Each row of the table is one of 7 crystals of space group C2/m that contain sodium, and the columns give the entropy at 298 K, bulk modulus and density. All values come from calculations with PBEsol, run in VASP 6.6.1.

```
crystal     entropy at 298 K (J/(K·mol of atoms))  bulk modulus (GPa)  density (g/cm³)
NaLi2Co3O6                                  14.16               156.1            5.084
Na2LiCo3O6                                  14.96               154.2            5.072
Na3Lu2YS6                                   31.34                50.6            4.513
Na                                          47.36                 8.3            1.076
Na2LiY3S6                                   30.25                49.3            3.321
Na3ScIn2S6                                  31.45                52.3            3.626
NaLi2Rh3O6                                  17.76               129.0            6.208
```

There is a tendency, with some exceptions, for the density to be higher in crystals where the bulk modulus is higher. NaLi2Co3O6 and NaLi2Rh3O6 go against this tendency. The bulk modulus of NaLi2Co3O6 (156.1 GPa) is higher than that of NaLi2Rh3O6 (129.0 GPa), yet its density (5.084 g/cm³) is lower than the density of NaLi2Rh3O6 (6.208 g/cm³).